For 16 crystals that contain silicon, the table gives longitudinal speed of sound, bulk modulus, mean nearest-neighbour distance and transverse speed of sound as calculated with PET-OMat-S in UPET.

| crystal | structure | longitudinal speed of sound (km/s) | bulk modulus (GPa) | mean nearest-neighbour distance (Å) | transverse speed of sound (km/s) |
|---|---|---|---|---|---|
| TiTaSi2 | Immm | 5.7 | 157.67 | 2.587 | 3.0 |
| TiNbW2Si4 | Pmm2 | 5.2 | 167.60 | 2.581 | 2.3 |
| HfIrSi | P-62m | 5.0 | 209.48 | 2.580 | 2.7 |
| TiTaW2Si4 | Pmm2 | 5.2 | 178.90 | 2.579 | 2.5 |
| CoMoSi2 | P4/mmm | 6.5 | 199.54 | 2.535 | 3.2 |
| La2Ni4SiGe3 | Amm2 | 4.7 | 105.44 | 2.516 | 2.5 |
| RuMoSi | half-Heusler | 6.5 | 216.42 | 2.514 | 3.2 |
| TiVSi4 | P2/c | 8.5 | 153.95 | 2.493 | 5.2 |
| SiGe | P2_1 | 5.4 | 59.22 | 2.432 | 3.4 |
| Ni5Ru3Si2Ge2 | P3m1 | 5.5 | 203.60 | 2.421 | 2.4 |
| TiCo2MoSi2 | Pmc2_1 | 7.2 | 207.88 | 2.366 | 4.1 |
| Ti3CoNi4Si4 | Pm | 6.7 | 172.29 | 2.358 | 3.5 |
| Co3NiSi2 | P2_1/m | 6.7 | 210.93 | 2.310 | 3.6 |
| Si5PbC6 | P31m | 8.8 | 182.99 | 1.922 | 5.5 |
| Si6SnC7 | R3m | 9.9 | 186.21 | 1.906 | 6.2 |
| ZnSiO3 | R3c | 8.7 | 230.44 | 1.838 | 5.0 |

The largest mean nearest-neighbour distance in the table belongs to TiTaSi2, 2.587 Å, the smallest to ZnSiO3, 1.838 Å. In most cases, the crystals with the larger mean nearest-neighbour distance have the lower longitudinal speed of sound. Compare TiTaSi2 with La2Ni4SiGe3: mean nearest-neighbour distance 2.587 Å against 2.516 Å, longitudinal speed of sound 5.7 km/s against 4.7 km/s. The mean nearest-neighbour distance of TiTaSi2 is larger, and still its longitudinal speed of sound is higher. CoMoSi2 is a further exception: its mean nearest-neighbour distance is larger than that of SiGe (2.535 Å against 2.432 Å), yet its longitudinal speed of sound is higher (6.5 km/s against 5.4 km/s). The mean nearest-neighbour distance hardly differs between La2Ni4SiGe3 (2.516 Å) and TiVSi4 (2.493 Å), while the longitudinal speed of sound does (4.7 km/s against 8.5 km/s).